Calculated volume per atom, band gap and formation energy for crystals of space group C2

This table records the calculated volume per atom, band gap and formation energy for 15 crystals of space group C2. All calculations were done with PBE in VASP 6.6.1.

```
crystal	volume per atom (Å³)	band gap (eV)	formation energy (eV/atom)
CsNiAs2Te7	36.172	0.00	-0.12
ZrTaSi2Ge2	16.411	0.00	-0.42
Si3Sn	21.392	0.00	0.25
Ta2Nb3N5	10.937	0.00	-1.17
ZrHfTi2Si4Ge4	16.280	0.00	-0.46
TaNbP2	15.921	0.00	-1.00
Sc2Ta2Al3GaSi4	16.593	0.00	-0.28
Hf4NbAlC6	11.958	0.00	-0.66
Ga4In4Sb3As3P2	28.108	0.00	-0.19
GaAgSeS	23.879	0.54	-0.47
LuInSi2O7	12.686	3.34	-2.72
LaLuNb2O8	13.077	3.70	-3.19
Li4SiCO6	10.630	3.71	-2.04
Li2TaNbO6	12.539	3.81	-2.63
B3BiO6	12.389	3.94	-2.17
```

The formation energy and the volume per atom mostly rose together: crystals with a higher formation energy generally showed a larger volume per atom. The tendency did not hold for Ta2Nb3N5 and LaLuNb2O8. Although the formation energy of Ta2Nb3N5 was higher (−1.17 eV/atom, compared with −3.19 eV/atom), its volume per atom came out smaller (10.937 Å³, compared with 13.077 Å³). In this set, the volume per atom was largest for CsNiAs2Te7, with 36.172 Å³, and smallest for Li4SiCO6, with 10.630 Å³.

The band gaps came from PBE, which usually gives values below those measured. These calculations did not show whether all of these crystals can be made, and some of them exist only on paper.